Maximum zone-centre phonon frequency without LO shift, minimum optical phonon frequency and mean nearest-neighbour distance for crystals that contain boron

The table lists 8 crystals that contain boron with their maximum zone-centre phonon frequency without LO shift, minimum optical phonon frequency and mean nearest-neighbour distance, calculated with rev-vdW-DF2 in VASP. The mean atomic mass requires no calculation beyond the formula.

| crystal | max. phonon at Γ, no LO shift (cm⁻¹) | min. optical phonon at Γ (cm⁻¹) | mean atomic mass (u) | mean nearest-neighbour distance (Å) |
|---|---|---|---|---|
| BTe (P-3m1) | 990.08 | 90.9 | 69.2 | 1.9939 |
| TiB2 (P6/mmm) | 884.06 | 514.0 | 23.2 | 1.9558 |
| BP (Fmm2) | 957.33 | 258.4 | 20.9 | 1.8521 |
| B2Te3 (R-3c) | 653.98 | 27.0 | 80.9 | 2.1828 |
| BSb (P3m1) | 562.11 | 12.8 | 66.3 | 2.2617 |
| AlB2N3 (R-3c) | 1180.90 | 12.2 | 15.1 | 1.5204 |
| B2O3 (R-3c) | 1261.45 | 43.4 | 13.9 | 1.3749 |
| B2S3 (R-3c) | 850.95 | 46.5 | 23.6 | 1.8242 |

Crystals with a larger mean nearest-neighbour distance mostly have a higher mean atomic mass as well. Against the tendency, the mean atomic mass of TiB2 is lower than that of B2S3 (23.2 u against 23.6 u), although TiB2 has the larger mean nearest-neighbour distance (1.9558 Å against 1.8242 Å). BSb has the largest mean nearest-neighbour distance (2.2617 Å) and B2O3 the smallest mean nearest-neighbour distance (1.3749 Å).